Computed distance to the site's neighbours, maximum gap near the Fermi level and maximum atomic spin moment for point defects in crystals that contain magnesium

For 8 point defects in crystals that contain magnesium I calculated distance to the site's neighbours, maximum gap near the Fermi level and maximum atomic spin moment with PBEsol. The runs were done in VASP, and the results are in the table.

| crystal | crystal structure | defect | mean distance to neighbours (Å) | max. gap near the Fermi level (eV) | max. spin moment of an atom (μB) |
|---|---|---|---|---|---|
| Mg2SeS | R3m | Sb-doped, cell of 28 atoms | 2.798 | 1.224 | 0.26 |
| Mg2TeSe | Pmn2_1 | Sb-doped, cell of 32 atoms | 2.797 | 1.094 | 0.23 |
| Mg2VBr6 | P-31m | Mn-doped, cell of 27 atoms | 2.635 | 0.777 | 4.36 |
| Mg3Zn3Se4S2 | P-4m2 | 16.7% Fe | 2.366 | 0.509 | 3.22 |
| MgTiB2O6 | R-3 | 14.3% Cu | 2.110 | 1.725 | 0.64 |
| Mg2SiO4 | Imma | Cu-doped, cell of 28 atoms | 2.094 | 2.899 | 0.60 |
| MgSnO3 | R32 | 12.5% Ga | 2.037 | 2.357 | 0.13 |
| MgF2 | rutile | 12.5% O, −2.4% biaxial strain in the (001) plane | 2.009 | 4.869 | 0.71 |

In most cases, the crystal with the larger distance to the site's neighbours has the smaller maximum gap near the Fermi level. The tendency breaks for Sb-doped Mg2SeS and Mg3Zn3Se4S2 with 16.7% Fe. Although the distance to the site's neighbours of Sb-doped Mg2SeS (2.798 Å) is larger than that of Mg3Zn3Se4S2 with 16.7% Fe (2.366 Å), the maximum gap near the Fermi level of Sb-doped Mg2SeS (1.224 eV) is larger than that of Mg3Zn3Se4S2 with 16.7% Fe (0.509 eV). The distance to the site's neighbours of Sb-doped Mg2SeS is the largest in the set (2.798 Å), and that of MgF2 with 12.5% O is the smallest (2.009 Å). The distance to the site's neighbours of MgSnO3 with 12.5% Ga (2.037 Å) is close to that of MgF2 with 12.5% O (2.009 Å). Their maximum gap near the Fermi level values, 2.357 eV and 4.869 eV, are not.